# Crystals of space group I4/mcm: maximum atomic spin moments

Listed here are maximum atomic spin moments for 11 crystals of space group I4/mcm. They were obtained from calculations with VASP 6.6.1 at the r2SCAN level. Unlike the other columns, the mean atomic mass is obtained from the formula and not computed.

| crystal | max. spin moment of an atom (μB) | mean atomic mass (u) |
|---|---|---|
| SrRuO3 | 1.43 | 47.3 |
| Mn5SiB2 | 2.53 | 40.5 |
| EuTiO3 | 6.41 | 49.6 |
| VCdO3 | 1.04 | 42.3 |
| MnCdO3 | 2.80 | 43.1 |
| FeSn2 | 2.47 | 97.8 |
| Co2B | 1.40 | 42.9 |
| Fe5SnB2 | 2.64 | 52.4 |
| Fe5SiB2 | 2.59 | 41.1 |
| Co2Ru | 1.94 | 73.0 |
| Cs3CoBr5 | 2.54 | 95.2 |

The largest maximum atomic spin moment in the table belongs to EuTiO3 (6.41 μB), the smallest to VCdO3 (1.04 μB). The maximum atomic spin moment and the mean atomic mass show no consistent trend with respect to each other here. With almost equal maximum atomic spin moments, 2.59 μB for Fe5SiB2 and 2.54 μB for Cs3CoBr5, the two crystals differ clearly in mean atomic mass, at 41.1 u and 95.2 u.